**Minimum direct gaps of crystals of space group R-3c that contain oxygen**

The minimum direct gaps of 9 crystals of space group R-3c that contain oxygen were calculated with r2SCAN, using VASP, and are collected in the table. The crystal structures had been relaxed beforehand with PBE. The mean atomic mass is not a result of the calculations but follows directly from the chemical formula.

| crystal | minimum direct gap (eV) | mean atomic mass (u) |
|---|---|---|
| KBiO3 | 0.2 | 59 |
| AlBiO3 | 3.1 | 57 |
| YFeO3 | 1.7 | 39 |
| Ga2O3 | 3.3 | 37 |
| InBO3 | 3.8 | 35 |
| GaBO3 | 4.5 | 26 |
| ScBO3 | 4.8 | 21 |
| CaCO3 | 5.8 | 20 |
| AlBO3 | 6.9 | 17 |

- The minimum direct gap of AlBO3, 6.9 eV, is the largest minimum direct gap in the set. At the other end lies KBiO3, with 0.2 eV.
- Crystals with a larger minimum direct gap tend to have a lower mean atomic mass.
- AlBiO3 and YFeO3 run counter to this trend. The minimum direct gap is 3.1 eV for AlBiO3 and 1.7 eV for YFeO3, whereas the mean atomic mass is 57 u and 39 u, so that the mean atomic mass of AlBiO3 is higher despite its larger minimum direct gap.
- Averaged over the 4 crystals that contain boron, the minimum direct gap is 5.0 eV. For the remaining crystals, the mean is 2.8 eV.